Calculated with PBEsol in GPAW, the volume per atom and density of 14 crystals of the Cu3Au type are collected in the table below. Mean atomic mass in the table comes from the chemical formula, not from the calculations.

| crystal | volume per atom (Å³) | mean atomic mass (u) | density (g/cm³) |
|---|---|---|---|
| AlNi3 | 10.9 | 50.77 | 7.709 |
| Co3Pt | 11.8 | 92.97 | 13.079 |
| Ni3Sb | 12.4 | 74.46 | 9.946 |
| V3Cu | 12.7 | 54.09 | 7.057 |
| TaRu3 | 14.3 | 121.04 | 14.041 |
| MnPd3 | 14.4 | 93.55 | 10.819 |
| AlPt3 | 14.6 | 153.06 | 17.450 |
| Rh3Sb | 15.0 | 107.62 | 11.909 |
| Ir3Pb | 15.9 | 195.96 | 20.443 |
| Au3As | 17.6 | 166.46 | 15.666 |
| Zn3Sb | 17.8 | 79.47 | 7.410 |
| ZnHg3 | 20.8 | 166.79 | 13.286 |
| YIn3 | 23.6 | 108.34 | 7.623 |
| LuTl3 | 24.8 | 197.03 | 13.180 |

The largest volume per atom in the table belongs to LuTl3 (24.8 Å³), the smallest to AlNi3 (10.9 Å³). As a general tendency, a higher mean atomic mass goes with a larger volume per atom in this table. Compare TaRu3 with Zn3Sb. The mean atomic mass of TaRu3 is higher (121.04 u against 79.47 u), yet its volume per atom (14.3 Å³) is smaller than that of Zn3Sb (17.8 Å³).